Defect formation energy and gap between filled and empty levels of point defects in crystals that contain silicon

The table below lists the defect formation energy and gap between filled and empty levels of 11 point defects in crystals that contain silicon, all calculated with LDA in Quantum ESPRESSO.

```
crystal	crystal structure	defect	defect formation energy (eV)	gap between filled and empty levels (eV)
SiGeSnN4	P2_1/m	Si-on-Ge antisite, cell of 28 atoms	-2.445	1.9
SiGe5N8	I-4	Si-on-Ge antisite (site 1 of 2), cell of 28 atoms	-2.443	2.5
SiGeSe2S2	C2	Ge-on-Si antisite, cell of 30 atoms	0.837	1.4
SiSn	Imm2	Sn vacancy (site 3 of 3), cell of 29 atoms	1.000	0.0
Si3As4	P-43m	Si vacancy, cell of 27 atoms	1.108	0.3
SiGe3Se4S4	P1	S vacancy (site 4 of 4), cell of 35 atoms	1.402	1.1
SiGe4	C2/m	Si vacancy, cell of 29 atoms	2.588	0.0
WMo2Si6	C222	Mo vacancy, cell of 35 atoms	3.055	0.0
SiC	P6_3mc	C vacancy (site 1 of 2), cell of 31 atoms	4.115	0.1
Si2GeN4	P2_1/m	N vacancy (site 2 of 4), cell of 27 atoms	5.068	0.0
SnSiO4	Cmmm	Si vacancy, cell of 23 atoms	14.337	0.0
```

Crystals with a higher defect formation energy tend to have a smaller gap between filled and empty levels. You can see an exception in the C vacancy in SiC and the Sn vacancy in SiSn: the C vacancy in SiC has the higher defect formation energy of the two, 4.115 eV compared with 1.000 eV, and still its gap between filled and empty levels (0.1 eV) is larger than that of the Sn vacancy in SiSn (0.0 eV). In what follows the defects are neutral, and the energies assume that atoms are exchanged with the pure elements.